### The lattice parameter a and elastic constant C13 of crystals of space group P3m1 that contain selenium from calculation

For 11 crystals of space group P3m1 that contain selenium I computed the lattice parameter a and elastic constant C13 with LDA. The calculations were carried out in SIESTA, and the table summarizes the results.

| crystal | a (Å) | C13 (GPa) |
|---|---|---|
| ZnGeSe | 3.679 | 55 |
| MgCdHgSe3 | 4.277 | 42 |
| MgCd2Se3 | 4.225 | 44 |
| GeSnSe2S2 | 3.646 | 34 |
| ZnCdHgSe3 | 4.155 | 52 |
| SnTeSe | 4.136 | 58 |
| Mg2SeS | 4.115 | 42 |
| ZnCd2Se3 | 4.129 | 51 |
| Mg3Te2Se | 4.417 | 29 |
| Mg2Cd2TeSe3 | 4.325 | 36 |
| Zn2TeSe | 4.131 | 35 |

The lattice parameter a and the elastic constant C13 show no consistent relation across these crystals. A similar lattice parameter a does not imply a similar elastic constant C13 here. The lattice parameter a of SnTeSe is 4.136 Å and that of Zn2TeSe is 4.131 Å, but their elastic constants C13 are 58 GPa and 35 GPa.

The calculations do not indicate which of these crystals can be synthesized, and some of them are purely hypothetical.